# Computed transverse speed of sound, mean nearest-neighbour distance and longitudinal speed of sound of crystals that contain manganese

For 8 crystals that contain manganese, the table reports transverse speed of sound, mean nearest-neighbour distance and longitudinal speed of sound. All entries come from LDA calculations run in the unnamed plane-wave code.

```
crystal,structure,transverse speed of sound (km/s),mean nearest-neighbour distance (Å),longitudinal speed of sound (km/s)
Mn2FeNi,P4/mmm,4.39,2.3897,7.7
V2Mn2O7,C2/m,3.35,1.7863,7.0
Mn4Co3Ni,P4/mmm,3.46,2.4126,6.5
MnGaCo2,Heusler,3.26,2.4125,6.3
MnMo,CsCl type,2.63,2.5393,6.3
Mn3Ge2Sn,P6/mmm,3.41,2.4625,5.9
Mn4Co3Pt,P4/mmm,2.83,2.4402,5.5
MnCo2Sb,Heusler,2.09,2.5346,5.1
```

Across the table, longitudinal speed of sound mostly falls as mean nearest-neighbour distance increases, so a larger mean nearest-neighbour distance tends to mean a lower longitudinal speed of sound. MnMo and Mn4Co3Pt run against this tendency: MnMo has the larger mean nearest-neighbour distance of the two (2.5393 Å against 2.4402 Å), yet its longitudinal speed of sound is higher (6.3 km/s against 5.5 km/s). At 2.5393 Å, the mean nearest-neighbour distance of MnMo is the largest listed. V2Mn2O7 sits at the other end with 1.7863 Å.